Below you will find 18 films that contain gallium, each with its minimum direct gap, mean nearest-neighbour distance and electron affinity. These numbers were calculated, not measured: the method is PBEsol, and the program is Quantum ESPRESSO.

| crystal | crystal structure | film | minimum direct gap (eV) | mean nearest-neighbour distance (Å) | electron affinity (eV) |
|---|---|---|---|---|---|
| Ga5In3Bi2N10(11-20) | – | 8 Å, Bi at the surface | 1.459 | 1.9685 | 3.250 |
| GaN(110) | zinc blende | 9.6 Å | 1.656 | 1.9052 | 4.250 |
| Al3GaInAs5(100) | Imm2 | 8.1 Å | 1.216 | 2.4596 | 4.196 |
| AlGa2N3(010) | Imm2 | 18.9 Å | 2.241 | 1.8962 | 3.791 |
| Al2GaN3(010) | Imm2 | 9.4 Å | 2.444 | 1.8589 | 3.478 |
| AlGaInN3(001) | P2_1 | 14.7 Å | 1.600 | 1.9166 | 4.545 |
| GaIn2As3(100) | I-4m2 | 4.2 Å | 1.109 | 2.5074 | 3.948 |
| ScGa2InO6(10-10) | P-3m1 | 8.6 Å | 1.935 | 1.9495 | 4.505 |
| Sc2AlGa3N6(10-10) | P31m | 14.8 Å | 2.027 | 1.9291 | 2.219 |
| GaInP2(11-20) | P3m1 | 6.0 Å | 1.352 | 2.3805 | 4.507 |
| GaIn3N4(010) | Cm | 8.6 Å | 0.557 | 2.0131 | 4.895 |
| La3Ga3S2O7(100) | – | 8 Å, S at the surface | 1.751 | 2.0766 | 4.744 |
| AlGa2In2P5(010) | Imm2 | 7.9 Å | 1.411 | 2.3810 | 4.216 |
| GaCu2BSe4(100) | I-4 | 10.8 Å | 0.448 | 2.1610 | 5.023 |
| Ga2AsN(11-20) | R3m | 5.4 Å | 0.533 | 2.0427 | 4.598 |
| GaBN2(11-20) | R3m | 5.8 Å | 2.350 | 1.5600 | 3.286 |
| AlGaPN(010) | Cm | 7.0 Å | 0.968 | 1.9828 | 3.948 |
| ScGaN2(100) | Pmn2_1 | 10.0 Å | 2.474 | 1.9415 | 2.103 |

- The largest mean nearest-neighbour distance belongs to GaIn2As3(100) (2.5074 Å), and the smallest to GaBN2(11-20) (1.5600 Å).
- There is a tendency here: a larger minimum direct gap usually goes along with a smaller mean nearest-neighbour distance.
- Here is one case that does not fit: the minimum direct gap is 1.411 eV for AlGa2In2P5(010) and 0.557 eV for GaIn3N4(010), while the mean nearest-neighbour distance is 2.3810 Å for AlGa2In2P5(010) and 2.0131 Å for GaIn3N4(010), so AlGa2In2P5(010) has the larger mean nearest-neighbour distance of the two.